## Crystals of three elements: densities of states near the Fermi level

VASP was used with optB88-vdW to calculate the densities of states near the Fermi level of the 16 crystals of three elements tabulated below. All structures were relaxed with r2SCAN in an earlier step, and were not relaxed again for these calculations. The mean atomic mass is not a calculated result. It follows directly from the chemical formula.

| crystal | structure | mean atomic mass (u) | DOS within 0.2 eV of the Fermi level (states/eV per atom) |
|---|---|---|---|
| ZrHfN2 | R-3m | 74 | 0.32 |
| SiPbAs2 | I-42d | 96 | 0.03 |
| Cd3PbTe4 | Pm-3m | 132 | 0.30 |
| SiSnAs2 | I-42d | 74 | 0.10 |
| Si3Ge4Sn3 | Cm | 73 | 0.06 |
| Cu2GeSe3 | Imm2 | 73 | 0.15 |
| Hf5Se3S | Cm | 129 | 0.48 |
| LaFeO3 | R-3c | 49 | 0.69 |
| TaNb3P4 | R-3m | 73 | 0.76 |
| HfNb2N3 | P-3m1 | 68 | 0.44 |
| Cu3SbSe4 | I-42m | 79 | 0.31 |
| Hg3PbTe4 | Pm-3m | 165 | 0.58 |
| Mn4GeTe5 | R-3m | 93 | 0.58 |
| CaCuP | P6_3/mmc | 45 | 0.14 |
| TiAlRu2 | P4/mmm | 69 | 0.62 |
| Zn3PbTe4 | Pm-3m | 114 | 0.28 |

Within this table, density of states near the Fermi level and mean atomic mass show no clear relationship. The mean density of states near the Fermi level is 0.06 states/eV per atom for the 3 crystals that contain silicon and 0.43 states/eV per atom for those that do not.